I calculated the transverse speed of sound, c-axis Drude plasma energy and maximum zone-centre phonon frequency without LO shift of 9 crystals that contain niobium with PBEsol, using the unnamed code, and collected the results in the following table.

| crystal | structure | transverse speed of sound (km/s) | c-axis Drude plasma energy (eV) | max. phonon at Γ, no LO shift (cm⁻¹) |
|---|---|---|---|---|
| Nb2WCN2 | P3m1 | 4.68 | 1.2 | 710.90 |
| ZrNb2CN2 | I4/mmm | 4.55 | 4.9 | 667.25 |
| NbAlC2 | P-6m2 | 4.91 | 2.2 | 594.22 |
| TaNbN | P4/nmm | 3.08 | 2.9 | 588.24 |
| HfNbSi | P3m1 | 2.16 | 3.5 | 408.40 |
| Nb3AlRu2 | P4/mmm | 2.90 | 2.6 | 302.33 |
| NbGaCo2 | P4/mmm | 3.12 | 5.2 | 257.99 |
| Nb2Mo3 | I4/mmm | 3.14 | 6.9 | 257.30 |
| TaNb2Ru3 | P4/mmm | 2.37 | 5.0 | 212.57 |

Nb2WCN2 came out with the highest maximum zone-centre phonon frequency without LO shift, 710.90 cm⁻¹, and TaNb2Ru3 with the lowest maximum zone-centre phonon frequency without LO shift, 212.57 cm⁻¹. Crystals with a higher c-axis Drude plasma energy tended to have a lower maximum zone-centre phonon frequency without LO shift.

This did not hold for ZrNb2CN2 and Nb3AlRu2. The c-axis Drude plasma energy of ZrNb2CN2 was higher, 4.9 eV against 2.6 eV, yet its maximum zone-centre phonon frequency without LO shift was higher, 667.25 cm⁻¹ against 302.33 cm⁻¹. Splitting the table into the 3 crystals that contain carbon and the rest gave a mean maximum zone-centre phonon frequency without LO shift of 657.46 cm⁻¹ for the first group and 337.81 cm⁻¹ for the second.